## Table of ionisation energy and band gap for films with (100) faces

For 10 films with (100) faces, ionisation energy and band gap were calculated with PBE+D3(BJ) using SIESTA 5.4.2 and are tabulated below. The crystal structures had been relaxed with PBE before these calculations.

| crystal | crystal structure | film | ionisation energy (eV) | band gap (eV) |
|---|---|---|---|---|
| B2Te5(100) | I4/m | 8.0 Å | 4.8 | 0.86 |
| InAlN2(100) | Pna2_1 | 8.6 Å | 5.2 | 1.02 |
| Al2Ga3Sb5(100) | I-4m2 | 4.4 Å | 4.8 | 1.12 |
| Al3Ga2As5(100) | I-4m2 | 8.1 Å | 5.1 | 1.19 |
| Rb2S3(100) | Cmc2_1 | 11.3 Å | 4.0 | 1.41 |
| ZnSiN2(100) | Pna2_1 | 7.9 Å | 5.4 | 2.10 |
| ZnCd2Te3(100) | I-4m2 | 4.6 Å | 5.4 | 2.23 |
| MgZnO2(100) | Pmn2_1 | 6.6 Å | 5.7 | 2.32 |
| CdSO4(100) | Pmn2_1 | 6.6 Å | 7.4 | 2.86 |
| SiGeO4(100) | P2_1 | 4.4 Å | 8.2 | 4.20 |

- The largest band gap belongs to SiGeO4(100), at 4.20 eV. The smallest band gap belongs to B2Te5(100), at 0.86 eV.
- Crystals with a higher ionisation energy mostly have a larger band gap.
- Compared with Rb2S3(100), InAlN2(100) has the higher ionisation energy (5.2 eV against 4.0 eV), yet its band gap of 1.02 eV is smaller than the 1.41 eV of Rb2S3(100).